Using VASP with PBEsol, the maximum atomic spin moment, volume per atom and density were calculated for 17 crystals that contain chromium, and the results are gathered in the table. As with any such study, the calculations do not show which of these crystals can be made, and some of them have only ever existed on paper.

\begin{tabular}{lrrr}
\hline
crystal & max. spin moment of an atom (μB) & volume per atom (Å³) & density (g/cm³) \\
\hline
CrSiO4 (Cmmm) & 2.02 & 8.632 & 4.62 \\
CrSi2 (fluorite) & 2.19 & 14.608 & 4.10 \\
ZrTi3CrN5 (Cm) & 1.87 & 9.709 & 6.10 \\
VCrCN (Cm) & 1.30 & 8.474 & 6.32 \\
CrPdO2 (C2/m) & 2.53 & 10.793 & 7.32 \\
Nb2MnCrP2 (Pmn2\_1) & 1.55 & 13.028 & 7.54 \\
CrSb2 (Pnn2) & 2.47 & 21.917 & 7.46 \\
MgCr4O8 (R-3m) & 2.64 & 10.479 & 4.39 \\
KCrAs2O7 (C2) & 2.77 & 17.707 & 3.01 \\
VCrO4 (Cmmm) & 2.25 & 9.485 & 4.87 \\
CrAs (NiAs type) & 2.29 & 15.316 & 6.88 \\
Cr2FeS4 (spinel) & 2.79 & 16.303 & 4.19 \\
Cr2SbCl (R-3m) & 3.69 & 20.127 & 5.39 \\
CrWSbO (P4/nmm) & 3.02 & 18.797 & 8.25 \\
Zr5CrN6 (Pmmm) & 2.52 & 11.360 & 7.21 \\
Cr4C3N (Pm-3m) & 1.47 & 8.296 & 6.46 \\
ZrTi2CrC4 (C2/m) & 1.25 & 10.219 & 5.83 \\
\hline
\end{tabular}

Looking down the table, the crystals with a larger volume per atom mostly show a larger maximum atomic spin moment as well. CrSi2 does not fit this tendency: its volume per atom is larger than that of MgCr4O8 (14.608 Å³ against 10.479 Å³), yet its maximum atomic spin moment is smaller (2.19 μB against 2.64 μB). The largest volume per atom in the table belongs to CrSb2 (21.917 Å³), and the smallest to Cr4C3N (8.296 Å³).